**Table of mean nearest-neighbour distance, density and effective hole mass for crystals that contain oxygen**

Please find below the mean nearest-neighbour distance, density and effective hole mass of 11 crystals that contain oxygen, which I calculated with PBEsol in Quantum ESPRESSO 7.5.

| crystal | structure | mean nearest-neighbour distance (Å) | density (g/cm³) | hole mass (mₑ) |
|---|---|---|---|---|
| ZrHfGe2O8 | Pmm2 | 1.94 | 7.172 | 1.699 |
| ZrHfSi2O8 | I-4m2 | 1.71 | 5.796 | 2.340 |
| ZrSnPb2O6 | Pmm2 | 2.13 | 8.496 | 0.633 |
| BaCa3Zr4O12 | P-42m | 2.17 | 5.044 | 0.998 |
| GaAuO3 | Cc | 1.95 | 8.839 | 1.349 |
| NaLiAlCoO4 | Cm | 1.97 | 4.240 | 4.856 |
| NbVO5 | Pm | 1.81 | 4.354 | 2.036 |
| ScAuO2 | P6_3/mmc | 2.05 | 8.391 | 0.607 |
| ScAlO3 | R3m | 1.86 | 3.962 | 1.048 |
| AgNO3 | R-3c | 1.49 | 4.412 | 2.256 |
| MgZnCd2O4 | Cmc2_1 | 2.02 | 5.666 | 0.442 |

Crystals with a larger effective hole mass tend, on the whole, to have a smaller mean nearest-neighbour distance. An exception can be seen in BaCa3Zr4O12, whose effective hole mass (0.998 mₑ) is larger than that of MgZnCd2O4 (0.442 mₑ), while its mean nearest-neighbour distance (2.17 Å) is larger than that of MgZnCd2O4 (2.02 Å). Of the crystals in the table, NaLiAlCoO4 has the largest effective hole mass, at 4.856 mₑ, and MgZnCd2O4 has the smallest effective hole mass, at 0.442 mₑ.